### Maximum atomic spin moment and maximum gap near the Fermi level calculated for point defects in crystals that contain scandium

For 6 point defects in crystals that contain scandium, the maximum atomic spin moment and maximum gap near the Fermi level were obtained from rSCAN calculations carried out in VASP 6.6.1, and the results are compiled below. The crystal structures had been relaxed beforehand with r2SCAN.

| crystal | crystal structure | defect | max. spin moment of an atom (μB) | max. gap near the Fermi level (eV) |
|---|---|---|---|---|
| MgScGaO4 | Imma | Ga vacancy, cell of 27 atoms | 0.431 | 3.02 |
| ScAlN2 | P3m1 | Se-doped, cell of 36 atoms | 0.134 | 3.02 |
| Sc2SO2 | P6_3/mmc | Sc vacancy, cell of 29 atoms | 0.136 | 2.39 |
| YScAlInN4 | P2/m | Sc vacancy, cell of 31 atoms | 0.314 | 1.49 |
| ScAl2GaO6 | Imm2 | P-doped, cell of 40 atoms | 0.306 | 1.08 |
| YScInN3 | Cm | C-doped, cell of 24 atoms | 0.267 | 0.87 |

Among the crystals listed, the Ga vacancy in MgScGaO4 exhibits the largest maximum atomic spin moment, at 0.431 μB, while Se-doped ScAlN2 exhibits the smallest, at 0.134 μB. The maximum atomic spin moment and the maximum gap near the Fermi level of the listed crystals do not appear to be correlated in any clear way.